Here we look at 9 carbon vacancies in crystals that contain carbon. Their maximum shift of a host atom, defect formation energy and density of states near the Fermi level, as listed below, are results of calculations with PBE, performed in GPAW.

```
crystal    crystal structure                                                                defect  max. shift of a host atom (Å)  defect formation energy (eV)  DOS within 0.4 eV of the Fermi level (states/eV per atom)
TaC              zinc blende                                           C vacancy, cell of 31 atoms                           0.08                         2.058                                                      0.456
MgZrCu2C2             P4/mmm                                           C vacancy, cell of 23 atoms                           0.10                        -0.364                                                      0.509
TaNbC2                  R-3m                                           C vacancy, cell of 27 atoms                           0.11                         0.300                                                      0.366
TiCrCN                   R3m                                           C vacancy, cell of 27 atoms                           0.18                         0.132                                                      0.582
Si3GeC2                 Pmm2                             C vacancy (site 2 of 3), cell of 23 atoms                           0.29                         2.212                                                      0.175
TaSi3C4                 P3m1                             C vacancy (site 2 of 4), cell of 31 atoms                           0.33                         2.067                                                      0.303
SiGe4C                  P3m1                                           C vacancy, cell of 23 atoms                           1.02                        -1.180                                                      0.190
Si2GeC                    Cm  C vacancy, +2% biaxial strain in the (10-10) plane, cell of 31 atoms                           1.60                        -2.800                                                      0.172
Si4Ge3C                P-43m                                           C vacancy, cell of 31 atoms                           1.77                        -0.110                                                      0.222
```

The maximum shift of a host atom ranges from 0.08 Å for the C vacancy in TaC to 1.77 Å for the C vacancy in Si4Ge3C. In most cases, a crystal whose maximum shift of a host atom is larger has a density of states near the Fermi level that is lower.

The tendency does not hold for every pair. Compare the C vacancy in TiCrCN and the C vacancy in TaC: the C vacancy in TiCrCN has the larger maximum shift of a host atom (0.18 Å against 0.08 Å), while its density of states near the Fermi level is higher (0.582 states/eV per atom against 0.456 states/eV per atom). If we separate the 4 crystals that contain germanium from the rest, we find an average maximum shift of a host atom of 1.17 Å for this group and 0.16 Å for the remaining crystals.

In what follows, the defects carry no charge. Their energies assume that atoms are exchanged with the pure elements.